## Calculated mean nearest-neighbour distance and surface energy for films that contain oxygen

The mean nearest-neighbour distance and surface energy given below for 14 films that contain oxygen come from calculations with rigid-ion Morse in LAMMPS 22 Jul 2025.

```
crystal         crystal structure    film  mean nearest-neighbour distance (Å)  surface energy (J/m²)
SiO2(0001)                 P3_221  12.7 Å                                1.559                    2.6
SiGeO4(010)              P2_12_12   9.4 Å                                1.692                    1.9
Al2O3(11-20)                 R-3c   9.6 Å                                1.782                    3.0
TiSiO4(010)                  Cmmm   9.5 Å                                1.809                    1.8
GeSnO4(100)                Pmn2_1   9.2 Å                                1.838                    2.2
ScAlO3(11-20)                 R3c   5.1 Å                                1.851                    2.0
Li2ZnGeO4(010)               C2/m   4.4 Å                                1.864                    1.9
ZrTiO4(110)                Pmc2_1   7.2 Å                                1.886                    0.8
MgZn3O4(11-20)               P3m1   4.8 Å                                1.928                    1.3
SrCaTi2O6(100)              I-42m   5.4 Å                                1.969                    1.3
SnO2(001)                  rutile   9.6 Å                                1.978                    2.5
Mg2ZnO3(001)                 C2/m  17.0 Å                                2.059                    1.6
Mg3Zn2O5(110)              I4/mmm   4.3 Å                                2.088                    1.1
Mg4ZnO5(010)                 Immm   6.3 Å                                2.104                    1.1
```

Of all the crystals listed, Al2O3(11-20) has the highest surface energy (3.0 J/m²) and ZrTiO4(110) the lowest (0.8 J/m²). The surface energy and the mean nearest-neighbour distance broadly move in opposite directions: a higher surface energy usually comes with a smaller mean nearest-neighbour distance. SnO2(001) and TiSiO4(010) run against this tendency. Although the surface energy of SnO2(001) is higher, 2.5 J/m² as against 1.8 J/m², its mean nearest-neighbour distance (1.978 Å) is larger than that of TiSiO4(010) (1.809 Å).